The table below lists the degree of spin polarisation near the Fermi level and density of states near the Fermi level of 10 crystals that contain zirconium, calculated with PBEsol in GPAW. Before these calculations, all structures were relaxed using PBE. The mean atomic mass is not a result of the calculations. It follows directly from the chemical formula. Some of the crystals considered here are hypothetical, and calculations of this sort do not reveal which of them could be made.

\begin{tabular}{lrrr}
\hline
crystal & degree of spin polarisation (\%) & mean atomic mass (u) & DOS within 0.2 eV of the Fermi level (states/eV per atom) \\
\hline
SrCaZrFeO6 (F-43m) & 100.0 & 37.08 & 0.35 \\
Sr2ZrFeO6 (Fm-3m) & 100.0 & 41.83 & 0.36 \\
Sr2ZrRuO6 (P4/mmm) & 28.9 & 46.35 & 0.31 \\
Zr3VCN3 (Amm2) & 7.2 & 47.33 & 0.41 \\
ZrTiCoSi2 (I-4m2) & 34.0 & 50.84 & 0.94 \\
ZrFePb2O6 (Fm-3m) & 100.0 & 65.75 & 0.37 \\
ZrMn2 (cubic Laves) & 40.0 & 67.03 & 1.11 \\
ZrFe2 (cubic Laves) & 12.6 & 67.64 & 0.77 \\
ZrNbFe4 (F-43m) & 30.8 & 67.92 & 1.20 \\
YZrFe2Co2 (Imm2) & 43.3 & 68.28 & 0.93 \\
\hline
\end{tabular}

The mean degree of spin polarisation near the Fermi level is 82.2 % among the 4 crystals that contain oxygen and 28.0 % among the remainder. No clear trend links the mean atomic mass to the degree of spin polarisation near the Fermi level in these results.